Below, the formation energy, mean nearest-neighbour distance and density of 8 crystals that contain molybdenum are shown. These values were obtained from r2SCAN calculations in the unnamed plane-wave code. The column of mean atomic mass comes from the formula, not from the calculations.

```
crystal     structure  formation energy (eV/atom)  mean nearest-neighbour distance (Å)  density (g/cm³)  mean atomic mass (u)
TaVMoO8            P1                       −2.49                                1.765            5.121                    41
CrMoO6           Cmmm                       −1.60                                1.807            3.690                    30
VMo3N4          P-6m2                       −0.65                                2.134            8.461                    49
Zr2NbMo3N6       P3m1                       −0.90                                2.177            8.171                    54
MoP         NiAs type                       −0.65                                2.457            7.295                    63
NbMoAs4          P2/c                       −0.44                                2.567            7.669                    81
Ti6NbCu4Mo       Pmmm                       −0.05                                2.667            6.707                    61
AlMo3          P4/mmm                        0.00                                2.719            8.477                    79
```

On the whole, the mean nearest-neighbour distance is larger in crystals whose formation energy is higher. The trend is not without exceptions. VMo3N4 is an exception. Its formation energy is higher than that of Zr2NbMo3N6 (−0.65 eV/atom against −0.90 eV/atom). Yet its mean nearest-neighbour distance, 2.134 Å, is smaller than that of Zr2NbMo3N6, 2.177 Å. At the top of the range in formation energy stands AlMo3, with 0.00 eV/atom. At the bottom stands TaVMoO8, with −2.49 eV/atom.